## Crystals of two elements: density and volume per atom

The table holds density and volume per atom for 12 crystals of two elements. The values come from PBE calculations run in VASP. No calculation lies behind the mean atomic mass. The formula fixes it.

| crystal | structure | mean atomic mass (u) | density (g/cm³) | volume per atom (Å³) |
|---|---|---|---|---|
| TiSi | Pnma | 38.0 | 4.23 | 14.9 |
| ZnSe4 | C2 | 76.3 | 4.87 | 26.0 |
| SrCl | CsCl type | 61.5 | 3.48 | 29.4 |
| TiNb3 | Cu3Au type | 81.6 | 7.42 | 18.3 |
| Zr3Ti | I4/mmm | 80.4 | 6.14 | 21.7 |
| KBr | Immm | 59.5 | 2.61 | 37.9 |
| Ni3Si | Cu3Au type | 51.0 | 7.86 | 10.8 |
| WS2 | P-1 | 82.7 | 6.54 | 21.0 |
| W3Se2 | P-3m1 | 141.9 | 13.16 | 17.9 |
| Ag2As | R-3m | 96.9 | 8.75 | 18.4 |
| ZnSb3 | Fm-3m | 107.7 | 7.09 | 25.2 |
| CdOs2 | I4/mmm | 164.3 | 16.73 | 16.3 |

Where the volume per atom is larger, the density is mostly lower. Ag2As and TiSi do not fit. The volume per atom is larger for Ag2As (18.4 Å³ against 14.9 Å³), while the density of Ag2As is higher (8.75 g/cm³ against 4.23 g/cm³). Although Ag2As has the larger volume per atom, it is denser than TiSi, since its atoms weigh more on average, 96.9 u against 38.0 u. The largest volume per atom in the table belongs to KBr (37.9 Å³), the smallest to Ni3Si (10.8 Å³).